We calculated the effective hole mass and band gap of 8 crystals that contain oxygen. The method was r2SCAN. The calculations ran in VASP. The atomic positions and cells had already been relaxed with LDA. The mean atomic mass is not a result of the calculations. It follows from the formula.

| crystal | structure | hole mass (mₑ) | band gap (eV) | mean atomic mass (u) |
|---|---|---|---|---|
| YScTa2O8 | C2 | 2.069 | 4.32 | 52.0 |
| SiSe2O6 | P2_1/c | 2.551 | 4.71 | 31.3 |
| BaZr2PbO6 | Cmmm | 0.557 | 3.62 | 62.3 |
| Si3GeO8 | C2/m | 1.244 | 4.98 | 23.7 |
| HfTiPb2O6 | P4/m | 0.445 | 2.51 | 73.7 |
| Sc2AlGaO6 | P-6m2 | 1.132 | 4.03 | 28.3 |
| Ca2TaBiO6 | I4/m | 0.466 | 2.75 | 56.6 |
| Al2O3 | C2/m | 3.760 | 5.63 | 20.4 |

The band gap and the effective hole mass tend to rise together. There may be exceptions. The tendency does not hold for Si3GeO8 and YScTa2O8. The band gap of Si3GeO8 is 4.98 eV, that of YScTa2O8 is 4.32 eV. The effective hole mass of Si3GeO8 is 1.244 mₑ, that of YScTa2O8 is 2.069 mₑ, so it is smaller for Si3GeO8. The band gap ranges from 2.51 eV for HfTiPb2O6 to 5.63 eV for Al2O3.